## Elastic constant C12 and mean nearest-neighbour distance across crystals that contain tantalum

This screening covered 14 crystals that contain tantalum. Their elastic constant C12 and mean nearest-neighbour distance were computed with PET-OMat-S in UPET and are collected in the table.

| crystal | structure | C12 (GPa) | mean nearest-neighbour distance (Å) |
|---|---|---|---|
| TaCu | WC type | 193 | 2.7988 |
| Ta3Nb5N8 | P3m1 | 188 | 2.2365 |
| HfTaC2 | P4/mmm | 182 | 2.2727 |
| TaVCN | P3m1 | 179 | 2.1449 |
| TiTa2N3 | P-6 | 178 | 2.0779 |
| ZrTaSi2 | P4/mmm | 159 | 2.6251 |
| TaAs | I4_1md | 156 | 2.6219 |
| Li2TaAsO6 | P4/m | 124 | 1.9682 |
| MgTa11Si8 | P4/m | 122 | 2.5436 |
| Ti5TaSi2C4 | P-3m1 | 107 | 2.2218 |
| Ba2TaPS6 | R-3 | 85 | 2.5957 |
| Ta2V2Si4As3P | I4mm | 45 | 2.5554 |
| TaCu6W | P4/mmm | 31 | 2.6153 |
| Li3TaTe4 | Pm-3m | 7 | 2.9779 |

No clear relation between elastic constant C12 and mean nearest-neighbour distance shows up in this table. Mean elastic constant C12: 182 GPa for the 3 crystals that contain nitrogen, 110 GPa for all others.